Here you'll find 11 crystals of the CdI2 type. For each, the lattice parameter a and density were calculated with LDA in CP2K 2026.2. Calculated with LDA, volumes typically come out a bit smaller than measured values, so the densities are a bit too high.

| crystal | a (Å) | density (g/cm³) |
|---|---|---|
| MgCl2 | 3.63 | 2.53 |
| CaSi2 | 3.84 | 2.62 |
| VS2 | 3.11 | 4.10 |
| Al2Ni | 2.74 | 4.82 |
| Al2In | 2.99 | 4.90 |
| SiSe2 | 3.45 | 4.95 |
| ZrO2 | 3.23 | 5.07 |
| MoS2 | 3.16 | 5.39 |
| CoSi2 | 2.77 | 5.44 |
| ZnSe2 | 3.75 | 6.50 |
| NiTe2 | 3.82 | 7.96 |

The largest lattice parameter a in the table belongs to CaSi2, at 3.84 Å, and the smallest lattice parameter a belongs to Al2Ni, at 2.74 Å. In this table, the lattice parameter a and the density don't seem to be related in any clear way. CaSi2 and NiTe2 nearly match in lattice parameter a (3.84 Å and 3.82 Å), while their values of density, 2.62 g/cm³ and 7.96 g/cm³, are clearly apart.